**The density and volume per atom of crystals of three elements**

This table gives the density and volume per atom for 11 crystals of three elements. The values come from calculations with SevenNet-0+D3(BJ), done in SevenNet. Unlike the other columns, the mean atomic mass comes from the formula alone.

```
crystal           density (g/cm³)  volume per atom (Å³)  mean atomic mass (u)
CaCO3 (R-3c)                  2.7                 12.37                  20.0
Si2GeO6 (C2)                  3.2                 12.97                  25.0
Mg2As2O7 (C2/m)               3.9                 12.01                  28.2
Al2HgS4 (spinel)              4.7                 19.43                  54.7
Cs2HfI6 (Fm-3m)               5.2                 43.07                 134.0
GaInSe2 (P3m1)                5.2                 27.20                  85.6
MnCdTe2 (R3m)                 5.4                 32.40                 105.6
SnSiO4 (Cmmm)                 5.8                 10.08                  35.1
RbLuSe2 (R-3m)                6.0                 28.85                 104.6
Ga3InO6 (Pc)                  6.8                 10.30                  42.0
HfGeO4 (I4_1/a)               8.4                 10.37                  52.5
```

Of all crystals in the table, Cs2HfI6 has the largest volume per atom, at 43.07 Å³. The smallest volume per atom belongs to SnSiO4, at 10.08 Å³. In most cases, a larger volume per atom goes with a higher mean atomic mass. CaCO3 and SnSiO4 go against this tendency. The volume per atom of CaCO3 is larger, 12.37 Å³ against 10.08 Å³. Yet its mean atomic mass is lower, 20.0 u against 35.1 u. The same holds for Si2GeO6 and Ga3InO6. The volume per atom of Si2GeO6 is 12.97 Å³, and that of Ga3InO6 is 10.30 Å³. So Si2GeO6 has the larger volume per atom. But the mean atomic mass of Si2GeO6 is lower, with 25.0 u against 42.0 u. The mean volume per atom is 11.35 Å³ for the 6 crystals that contain oxygen. It is 30.19 Å³ for the remaining crystals.